## Crystals of space group R3m, with calculated minimum direct gap and effective electron mass

The following values of minimum direct gap and effective electron mass were obtained by calculation for 8 crystals of space group R3m. All calculations used WC as implemented in SIESTA. The crystal structures had been relaxed beforehand with a different method, r2SCAN.

```
crystal     minimum direct gap (eV)  electron mass (mₑ)
ScGe3H3O6                       2.2                 0.9
ScGe3H3S6                       1.2                 0.7
MgScGaO4                        3.3                 0.4
Al2Ga2InN5                      1.1                 0.2
Al2GaIn2P5                      1.1                 0.1
Zn5Te4Se                        0.8                 0.1
MgZn4Te5                        1.3                 0.1
ZnIn4P4S                        0.6                 0.1
```

As a tendency, the crystals whose minimum direct gap is larger also show a larger effective electron mass. Compared with Al2Ga2InN5, MgZn4Te5 has a larger minimum direct gap, 1.3 eV against 1.1 eV. Its effective electron mass, however, is smaller: 0.1 mₑ against 0.2 mₑ. Among these crystals the minimum direct gap is largest for MgScGaO4 (3.3 eV) and smallest for ZnIn4P4S (0.6 eV).